This entry collects 6 sheets that contain molybdenum. For each one, the effective hole mass and effective electron mass were calculated with GLLB-SC, and the runs were done in GPAW. Structures were relaxed with PBEsol first, and the properties were then calculated on those fixed structures with a different method.

| crystal | hole mass (mₑ) | electron mass (mₑ) |
|---|---|---|
| WMoTe4 | 0.54 | 0.4 |
| W2MoSe6 | 0.49 | 0.5 |
| WMoO4 | 0.69 | 0.5 |
| W2MoTe6 | 0.49 | 0.4 |
| MoS3 | 1.36 | 1.0 |
| Mo4TeSeS6 | 0.62 | 0.6 |

The 3 crystals that contain tellurium have a mean effective electron mass of 0.5 mₑ. The others average 0.7 mₑ. The effective hole mass mostly follows the effective electron mass. Crystals whose effective electron mass is larger generally show a larger effective hole mass. Compare W2MoSe6 with WMoTe4. The effective electron mass is 0.5 mₑ for W2MoSe6 and 0.4 mₑ for WMoTe4, so W2MoSe6 has the larger effective electron mass. Even so, its effective hole mass is smaller: 0.49 mₑ against 0.54 mₑ.